### Band gap and mean nearest-neighbour distance in crystals of space group P4mm that contain oxygen

This table covers 8 crystals of space group P4mm that contain oxygen. It shows band gap and mean nearest-neighbour distance. Each value is an LDA result from SIESTA.

```
crystal    band gap (eV)  mean nearest-neighbour distance (Å)
AgNbO3              1.31                               2.0742
TiGeO3              1.50                               1.9048
TiHgBi2O6           1.78                               1.9967
NaNbO3              1.56                               2.0412
BaTiO3              1.77                               2.0906
SnPb3O4             0.73                               2.2876
SrTiO3              1.80                               2.0769
TiSnPb2O6           1.68                               2.0690
```

In this table, band gap and mean nearest-neighbour distance show no clear relation. Of all the crystals here, SnPb3O4 has the largest mean nearest-neighbour distance. Its value is 2.2876 Å. The smallest mean nearest-neighbour distance is that of TiGeO3, 1.9048 Å.